A look at net spin moment per atom and surface energy in films with (11-20) faces that contain europium

Using VASP and PBE, we calculated the net spin moment per atom and surface energy for 6 films with (11-20) faces that contain europium, and the table shows the results.

| crystal | crystal structure | film | net moment per atom (μB) | surface energy (J/m²) |
|---|---|---|---|---|
| EuMnO2(11-20) | R-3m | 3.4 Å | 3.0 | 0.562 |
| EuAl2Si2(11-20) | P-3m1 | 6.3 Å | 1.4 | 0.978 |
| EuCuO2(11-20) | R-3m | 3.7 Å | 1.5 | 0.590 |
| EuGe2(11-20) | P6/mmm | 8.8 Å | 2.3 | 0.520 |
| CaEu(11-20) | WC type | 9.7 Å | 3.7 | 0.516 |
| EuSnN2(11-20) | P3m1 | 3.8 Å | 1.6 | 0.633 |

Of all the crystals here, CaEu(11-20) has the largest net spin moment per atom (3.7 μB) and EuAl2Si2(11-20) the smallest (1.4 μB). Here net spin moment per atom and surface energy pull in opposite directions. Where the net spin moment per atom is larger, the surface energy is usually lower. Not every crystal fits. EuMnO2(11-20) has a net spin moment per atom of 3.0 μB and EuGe2(11-20) one of 2.3 μB, so the net spin moment per atom of EuMnO2(11-20) is larger. Yet the surface energy of EuMnO2(11-20) is higher: 0.562 J/m² against 0.520 J/m².